**Results for germanium-doped crystals: distance to the site's neighbours and change in volume per atom**

Here we turn to 9 germanium-doped crystals. Their distance to the site's neighbours and change in volume per atom, as listed in the table, come from calculations with r2SCAN+rVV10 performed in the unnamed plane-wave code.

```
crystal,crystal structure,defect,mean distance to neighbours (Å),change in volume (%)
SnSb4Te7,P-3m1,"Ge-doped, cell of 36 atoms",3.0276,-1.64
Sb2Te2Se,R-3m,"Ge-doped, cell of 35 atoms",2.9379,-1.40
Mg2C,antifluorite,"Ge-doped, cell of 48 atoms",2.1824,-0.48
AlGa2InSbAs3,Cm,"Ge-doped, cell of 32 atoms",2.5233,-0.47
WS2,P6_3/mmc,"Ge-doped, cell of 24 atoms",2.6207,-0.40
Al2PbO4,Ama2,"Ge-doped, cell of 42 atoms",1.7511,0.38
Ga3InN4,P6_3mc,"Ge-doped, cell of 32 atoms",1.9069,0.80
ScGa2InO6,P-3m1,"Ge-doped, cell of 30 atoms",1.8661,1.00
Co,hcp,"Ge-doped, cell of 36 atoms",2.5014,1.08
```

Within this set, Ge-doped SnSb4Te7 shows the largest distance to the site's neighbours and Ge-doped Al2PbO4 the smallest. Where the distance to the site's neighbours is larger, the change in volume per atom is usually smaller. Counter to this trend, the distance to the site's neighbours of Ge-doped Co (2.5014 Å) is larger than that of Ge-doped Al2PbO4 (1.7511 Å), and yet the change in volume per atom of Ge-doped Co (1.08 %) is larger than that of Ge-doped Al2PbO4 (0.38 %). Another departure concerns Ge-doped WS2, whose distance to the site's neighbours of 2.6207 Å is larger than the 2.1824 Å of Ge-doped Mg2C. Even so, the change in volume per atom of Ge-doped WS2 (-0.40 %) is larger than that of Ge-doped Mg2C (-0.48 %). Similar as they are in distance to the site's neighbours (2.5233 Å for Ge-doped AlGa2InSbAs3, 2.5014 Å for Ge-doped Co), these two crystals are far apart in change in volume per atom (-0.47 % and 1.08 %).